The following table contains calculated band gaps for 11 crystals that contain lithium. The calculations used PW91 as implemented in SIESTA 5.4.2. Before these calculations, the structures had been relaxed with PBE. Unlike the other columns, the mean atomic mass is obtained directly from the formula and not from the calculations.

```
crystal	structure	band gap (eV)	mean atomic mass (u)
LiSb2	Pa-3	0.0	83.5
Li5CdAg6Sn4	Fmm2	0.0	79.3
LiInCdNi	F-43m	0.0	73.2
NaLiNb2Se6	R32	0.0	69.0
SrLi4Se2Br2	P4/mmm	2.7	48.1
NaLiGe2	C2	0.0	43.8
Li2NbBiO6	R3	1.4	41.2
Li2TaNbO6	C2/c	3.8	38.4
Li2TaNbO6	R3	4.0	38.4
LiAlO2	P4_12_12	4.6	16.5
LiO	P6_3/mmc	2.0	11.5
```

The 5 crystals in the table that contain oxygen differ in mean band gap from the others: 3.2 eV compared with 0.5 eV. Crystals with a larger band gap generally have a lower mean atomic mass. Li2TaNbO6 (R3) and LiO are one exception. Li2TaNbO6 (R3) has the larger band gap of the two, 4.0 eV compared with 2.0 eV, while its mean atomic mass, 38.4 u, is higher than that of LiO, 11.5 u. The band gaps given here were calculated with PW91, which tends to yield values smaller than those measured.